## Crystals that contain tantalum: volume per atom and minimum optical phonon frequency

Listed below are volume per atom and minimum optical phonon frequency of 9 crystals that contain tantalum. All values were calculated with SevenNet-0 using SevenNet.

| crystal | structure | volume per atom (Å³) | min. optical phonon at Γ (cm⁻¹) |
|---|---|---|---|
| LaTa3Pb3O12 | R3m | 13.6 | -159.9 |
| Ca2TaFeO6 | P4/mmm | 12.6 | -81.3 |
| TaSi4Ge5 | I-4m2 | 22.3 | 27.5 |
| Ta3Mo3N4 | P4mm | 11.8 | 32.7 |
| TaNb2Co8Mo | P3m1 | 12.6 | 54.8 |
| TaRuO4 | Pmn2_1 | 11.5 | 56.5 |
| ZrTaCN | R-3m | 11.9 | 56.5 |
| LaScTa2O8 | Cm | 13.9 | 63.8 |
| ScTaO4 | Cmc2_1 | 13.1 | 69.4 |

Minimum optical phonon frequency ranges from -159.9 cm⁻¹ for LaTa3Pb3O12 to 69.4 cm⁻¹ for ScTaO4. Minimum optical phonon frequency and volume per atom show no clear relation in this table.

The table lists some phonon frequencies as negative. These are imaginary frequencies and show that this form of the structure is not stable. Calculations of this kind do not establish that all of these crystals can be made. Some exist only on paper.